Mean nearest-neighbour distance and density of crystals that contain yttrium

Here we look at 15 crystals that contain yttrium. Their mean nearest-neighbour distance and density, given in the table, come from calculations with PBEsol carried out in VASP. Note that the column for the mean atomic mass comes from the formula alone and not from the calculations.

```
crystal	mean atomic mass (u)	mean nearest-neighbour distance (Å)	density (g/cm³)
YNi4Cu (Cmmm)	64.54	2.4531	8.09
YGa2In3N6 (Amm2)	54.74	2.1369	7.59
YGa3Ni (Cmmm)	71.35	2.5152	6.75
Y5Ni2Bi (I4/mcm)	96.36	2.8968	6.65
YSc3In3N7 (R3m)	47.59	2.2847	6.47
YSc2In2N5 (I4/mmm)	47.85	2.2442	6.38
Y5InN6 (C2/m)	53.62	2.3867	6.33
LaYO3 (C2/m)	55.16	2.2871	6.24
Y2Mn2Se7 (Fd-3m)	76.41	2.5329	5.61
Y2GaBN4 (Pm)	39.30	1.8159	5.57
Y2ScAlN4 (C2/m)	38.22	2.2409	5.26
Y2O3 (P6/mmm)	45.16	2.2750	4.13
Sr2Y2P2C (P-6m2)	61.00	2.7267	3.85
YAlS3 (Imma)	42.41	2.4485	3.63
YAl3P2N2 (Cm)	32.48	2.0642	3.32
```

If we order the crystals by mean atomic mass, the mean nearest-neighbour distance mostly increases along the list, so a higher mean atomic mass tends to come with a larger mean nearest-neighbour distance. A case that runs against it is YGa2In3N6, whose mean atomic mass of 54.74 u exceeds the 42.41 u of YAlS3, while its mean nearest-neighbour distance of 2.1369 Å is smaller than the value for YAlS3, 2.4485 Å. The mean nearest-neighbour distance is largest for Y5Ni2Bi, at 2.8968 Å, and smallest for Y2GaBN4, at 1.8159 Å.